# Crystals that contain tin and their Poisson's ratio, band gap and Young's modulus

This update covers 6 crystals that contain tin, with the Poisson's ratio, band gap and Young's modulus of each calculated with PW91 in VASP.

```
crystal       structure  Poisson's ratio  band gap (eV)  Young's modulus (GPa)
SrCaSn2O6         Fm-3m            0.256            1.2                    220
GeSnO4             Cmmm            0.282            0.6                    258
TiNiSn     half-Heusler            0.274            0.4                    169
Si7Ge8Sn          P-4m2            0.208            0.3                    123
Si6GeSn             R3m            0.221            0.2                    126
SiSn2Pb           P-4m2            0.289            0.0                     49
```

Of the crystals in the table, SrCaSn2O6 has the largest band gap, at 1.2 eV, and SiSn2Pb the smallest, at 0.0 eV. On the whole, the band gap follows the Young's modulus upward, although some crystals may not fit the trend. The trend does not hold for GeSnO4 compared with SrCaSn2O6. With 258 GPa against 220 GPa, GeSnO4 has the higher Young's modulus, but its band gap of 0.6 eV is smaller than that of SrCaSn2O6, which is 1.2 eV. The 3 crystals that contain silicon have a mean band gap of 0.2 eV, compared with 0.7 eV for the rest. Band gaps from PW91 usually fall short of the measured values.